## Crystals that contain caesium compared by formation energy, volume per atom and Young's modulus

For 12 crystals that contain caesium, we calculated the formation energy, volume per atom and Young's modulus with PBEsol in GPAW, and the results are listed in the table.

```
crystal           structure  formation energy (eV/atom)  volume per atom (Å³)  Young's modulus (GPa)
CsRbH2                 R-3m                     -0.1930                  28.0                   20.1
CsNa2Bi             Heusler                     -0.3662                  33.6                   23.2
CsMg4P3              P4/mmm                     -0.6640                  24.6                   52.1
CsInSe2              I4/mcm                     -0.9032                  32.2                   29.0
Cs4SnS4               P-43m                     -1.0308                  36.9                   18.4
CsKBi2O6              Fm-3m                     -1.0981                  15.5                  172.7
Cs2ReCl6              Fm-3m                     -1.4148                  29.4                   17.1
CsSnBrCl2            P4/mmm                     -1.4458                  35.2                   26.9
CsGaCl3    cubic perovskite                     -1.4712                  26.5                   43.8
Cs2HfS3              P2_1/m                     -1.4789                  28.5                   50.0
CsPbBrCl2            P4/mmm                     -1.5010                  37.1                   25.6
Cs2TaNbO6            P4/mmm                     -2.4221                  13.8                  304.1
```

Compare volume per atom and Young's modulus and you find that the larger the volume per atom, the lower the Young's modulus, in most but not all cases. A counterexample is CsPbBrCl2, which has a larger volume per atom than Cs2ReCl6 (37.1 Å³ against 29.4 Å³) and still a Young's modulus that is higher (25.6 GPa against 17.1 GPa). Of all the crystals listed, Cs2TaNbO6 has the highest Young's modulus (304.1 GPa) and Cs2ReCl6 the lowest (17.1 GPa).